# Table of effective hole mass, band gap, volume per atom and effective electron mass for crystals of three elements

For 8 crystals of three elements, the effective hole mass, band gap, volume per atom and effective electron mass were calculated with PBE+rVV10L, using VASP 6.6.1. The table collects the results.

```json
[
  {"crystal": "Si3GeO8", "structure": "C2/m", "hole mass (mₑ)": 1.28, "band gap (eV)": 3.62, "volume per atom (Å³)": 8.4, "electron mass (mₑ)": 0.418},
  {"crystal": "Ge2CO6", "structure": "C2", "hole mass (mₑ)": 3.71, "band gap (eV)": 3.51, "volume per atom (Å³)": 11.3, "electron mass (mₑ)": 0.513},
  {"crystal": "Hf3GeO8", "structure": "C2/m", "hole mass (mₑ)": 1.99, "band gap (eV)": 2.32, "volume per atom (Å³)": 11.9, "electron mass (mₑ)": 0.518},
  {"crystal": "Si5PbN8", "structure": "F-43m", "hole mass (mₑ)": 1.00, "band gap (eV)": 2.19, "volume per atom (Å³)": 9.5, "electron mass (mₑ)": 0.213},
  {"crystal": "Zr3GeO8", "structure": "C2/m", "hole mass (mₑ)": 2.08, "band gap (eV)": 2.17, "volume per atom (Å³)": 12.1, "electron mass (mₑ)": 0.613},
  {"crystal": "CdPbI4", "structure": "R-3m", "hole mass (mₑ)": 1.12, "band gap (eV)": 1.94, "volume per atom (Å³)": 39.8, "electron mass (mₑ)": 0.460},
  {"crystal": "HgPbI4", "structure": "R-3m", "hole mass (mₑ)": 0.91, "band gap (eV)": 1.21, "volume per atom (Å³)": 40.0, "electron mass (mₑ)": 0.502},
  {"crystal": "MoSeS", "structure": "P-6m2", "hole mass (mₑ)": 0.90, "band gap (eV)": 0.72, "volume per atom (Å³)": 19.4, "electron mass (mₑ)": 0.627}
]
```

Of all entries, Si3GeO8 shows the largest band gap and MoSeS the smallest band gap. Crystals with a larger volume per atom mostly have a smaller band gap. The tendency does not hold for Ge2CO6 and Si5PbN8. The volume per atom of Ge2CO6 is larger (11.3 Å³ against 9.5 Å³), but its band gap is larger (3.51 eV against 2.19 eV).